Below are 9 films that contain platinum. The mean nearest-neighbour distance and surface energy shown for them are MEAM results from LAMMPS 22 Jul 2025.

```
crystal      crystal structure    film  mean nearest-neighbour distance (Å)  surface energy (J/m²)
TiPt(100)                 Pmma   9.1 Å                                 2.77                  2.512
FePt(101)               P4/mmm  17.5 Å                                 2.62                  2.322
PtMo(100)                 Pmma   9.0 Å                                 2.68                  2.286
VPt2(110)                 Immm   8.9 Å                                 2.65                  2.269
Ni4Pt3(100)               C2/m  10.7 Å                                 2.54                  2.039
NiPt(11-20)            WC type   6.8 Å                                 2.49                  2.009
AlPt(110)            CsCl type  10.9 Å                                 2.62                  1.847
CuPt(10-10)               R-3m   4.7 Å                                 2.52                  1.745
Ni3Pt(111)          Cu3Au type   8.3 Å                                 2.53                  1.609
```

Now compare the surface energy with the mean nearest-neighbour distance. Crystals whose surface energy is higher mostly have a larger mean nearest-neighbour distance too. This is a tendency, not a strict rule. NiPt(11-20) and Ni3Pt(111) break the pattern. The surface energy of NiPt(11-20) is higher: 2.009 J/m² against 1.609 J/m². But its mean nearest-neighbour distance is smaller: 2.49 Å against 2.53 Å. In the table, TiPt(100) has the largest mean nearest-neighbour distance. That value is 2.77 Å. At the other end sits NiPt(11-20), with 2.49 Å.